The table lists the band gaps of 7 crystals that contain hydrogen, calculated with r2SCAN in the unnamed code. Before these calculations, all structures had been relaxed with HSE06+D3. The mean atomic mass is not a calculated result but follows from the formula.

<table>
<tr><th>crystal</th><th>mean atomic mass (u)</th><th>band gap (eV)</th></tr>
<tr><td>H4C9N2O (C2/m)</td><td>10</td><td>1.75</td></tr>
<tr><td>AsH2C8SF3 (P-1)</td><td>17</td><td>1.34</td></tr>
<tr><td>H5C9SClO (P-1)</td><td>12</td><td>1.46</td></tr>
<tr><td>H2C8SNF3 (P-1)</td><td>13</td><td>2.48</td></tr>
<tr><td>H3CF (P2_1/c)</td><td>7</td><td>7.65</td></tr>
<tr><td>H4CSN2 (Pnma)</td><td>10</td><td>3.78</td></tr>
<tr><td>PH2C8SF3 (P-1)</td><td>15</td><td>1.76</td></tr>
</table>

- At 7.65 eV, the band gap of H3CF is the largest in the table. At 1.34 eV, that of AsH2C8SF3 is the smallest.
- A larger band gap tends to go with a lower mean atomic mass.
- Compare H2C8SNF3 with H4C9N2O: band gap 2.48 eV against 1.75 eV, mean atomic mass 13 u against 10 u. The band gap of H2C8SNF3 is larger, and still its mean atomic mass is higher.
- H4C9N2O and PH2C8SF3 have nearly the same band gap, 1.75 eV and 1.76 eV, but clearly different mean atomic masses, 10 u and 15 u.

Whether each of these crystals can actually be made is not shown by such calculations, and some are known only on paper.